This table gathers calculated values of maximum atomic spin moments for 11 crystals of three elements. The calculations used r2SCAN and were run in GPAW 26.7.0. Structural relaxation was done separately, with PBE. The mean atomic mass is set by the formula, not by the calculations.

| crystal | structure | max. spin moment of an atom (μB) | mean atomic mass (u) |
|---|---|---|---|
| YCo4Si | P-6m2 | 1.841 | 58.79 |
| V4AlSe8 | F-43m | 1.495 | 66.35 |
| Ga2FeSe4 | I-42m | 3.263 | 73.03 |
| CoNiGe | P3m1 | 1.343 | 63.42 |
| Cr2TeO6 | P4_2/mnm | 2.710 | 36.40 |
| MnGaCo2 | Heusler | 2.953 | 60.63 |
| NiMoSi | half-Heusler | 1.347 | 60.91 |
| BaV2C2 | P4mm | 0.520 | 52.65 |
| AlFe3C | Pm-3m | 2.036 | 41.31 |
| Mn3Zn2Al | P4/mmm | 3.442 | 53.76 |
| Mn2AlW | Heusler | 2.789 | 80.17 |

The maximum atomic spin moment ranges from 0.520 μB for BaV2C2 to 3.442 μB for Mn3Zn2Al. In this table, the mean atomic mass and the maximum atomic spin moment show no clear relation. On average, the maximum atomic spin moment is 3.061 μB for the 3 crystals that contain manganese and 1.819 μB for the others.